Density, Fermi velocity and mean nearest-neighbour distance for a set of crystals of space group P-3m1 that contain selenium

The table lists the density, Fermi velocity and mean nearest-neighbour distance of 6 crystals of space group P-3m1 that contain selenium, calculated with PBEsol in GPAW. The mean atomic mass follows directly from the formula.

| crystal | mean atomic mass (u) | density (g/cm³) | mean Fermi velocity (×10⁵ m/s) | mean nearest-neighbour distance (Å) |
|---|---|---|---|---|
| PdPtSe2 | 114.86 | 10.500 | 4.7 | 2.6180 |
| GaAuSe2 | 106.16 | 8.799 | 6.1 | 2.7031 |
| MnZnSe2 | 69.56 | 6.188 | 3.3 | 2.6480 |
| VCrSe2 | 65.22 | 6.517 | 2.3 | 2.5503 |
| TiCrSe2 | 64.45 | 6.369 | 2.8 | 2.5500 |
| LiTiSe2 | 53.19 | 4.974 | 3.5 | 2.5951 |

The highest density belongs to PdPtSe2 (10.500 g/cm³), the lowest to LiTiSe2 (4.974 g/cm³). The mean atomic mass mostly rises with the density: a higher density tends to come with a higher mean atomic mass. VCrSe2 goes against this: its density is higher than that of MnZnSe2 (6.517 g/cm³ against 6.188 g/cm³), yet its mean atomic mass is lower (65.22 u against 69.56 u). The lower density of MnZnSe2 comes from its larger volume per atom, 18.67 Å³ against 16.62 Å³ for VCrSe2. This outweighs its heavier atoms.